This table collects calculated elastic constant C12 and Poisson's ratio for 17 crystals of space group R-3. The method throughout is PET-OMat-S, and the program is UPET.

| crystal | C12 (GPa) | Poisson's ratio |
|---|---|---|
| LiFePO4 | 57 | 0.369 |
| TaAl10Cu | 71 | 0.343 |
| NiWF6 | −3 | 0.165 |
| ZrV6N7 | 166 | 0.423 |
| W3MoO12 | 52 | 0.207 |
| TiZnO3 | 152 | 0.375 |
| ZnNiC2O6 | 92 | 0.286 |
| KV2SbO8 | 0 | 0.040 |
| Co6Ir | 97 | 0.257 |
| TaW6 | 196 | 0.310 |
| LaFe2BiO6 | 101 | 0.329 |
| KAlC2O6 | 34 | 0.245 |
| CaLi3MnP3 | 32 | 0.253 |
| Ba2Zr2Ge3O12 | 127 | 0.321 |
| Y3Pt4 | 94 | 0.382 |
| FeCo3Se8 | 61 | 0.239 |
| ScGaB2O6 | 132 | 0.272 |

Broadly, the elastic constant C12 follows the Poisson's ratio: a higher Poisson's ratio mostly goes with a higher elastic constant C12. LiFePO4 and ScGaB2O6 show an exception. The Poisson's ratio is higher for LiFePO4 (0.369, against 0.272 for ScGaB2O6), yet the elastic constant C12 of LiFePO4 is lower: 57 GPa against 132 GPa.

Comparing Y3Pt4 with TaW6 gives one more exception: Y3Pt4 has a higher Poisson's ratio, 0.382 against 0.310, yet a lower elastic constant C12, 94 GPa against 196 GPa. LiFePO4 and TiZnO3 have nearly the same Poisson's ratio (0.369 and 0.375), but clearly different elastic constants C12: 57 GPa and 152 GPa. The highest Poisson's ratio in the table belongs to ZrV6N7 (0.423). The lowest Poisson's ratio belongs to KV2SbO8 (0.040).